## Computed distance to the site's neighbours, substitution energy and change in volume per atom for point defects in crystals that contain tellurium

The table below lists the distance to the site's neighbours, substitution energy and change in volume per atom of 10 point defects in crystals that contain tellurium, calculated with PET-OMAD-S in UPET 0.3.1.

```
crystal	crystal structure	defect	mean distance to neighbours (Å)	substitution energy (eV)	change in volume (%)
Lu8Te	P-62m	W-doped, cell of 27 atoms	3.35	2.17	-2.0
Cd3Te2Se	C2	As-doped, cell of 24 atoms	2.60	1.37	-0.3
InTe	I4/mcm	P-doped, +1% biaxial strain in the (001) plane, cell of 32 atoms	2.57	1.10	-0.9
HfSnTe2S2	Imma	As-doped, cell of 24 atoms	2.67	0.98	-2.1
Zn4Cd2Te3S3	Cm	P-doped, cell of 36 atoms	2.33	0.68	-1.9
Cd4Te3Se	Pm	Ga-doped, cell of 32 atoms	2.59	0.58	-0.6
Cu3TeS3Cl	R3m	Br-doped, cell of 32 atoms	2.54	0.32	0.6
Hg2TeSe	R3m	Cu-doped, cell of 28 atoms	2.48	0.28	-2.8
CdHg4Te5	R3m	S-doped, cell of 30 atoms	2.59	0.02	-2.1
Cd2TeSe	R3m	S-doped, cell of 28 atoms	2.57	-0.02	-0.9
```

No clear connection between the substitution energy and the change in volume per atom can be discerned in these data.

All defects are neutral, and their energies refer to the exchange of atoms with the pure elements.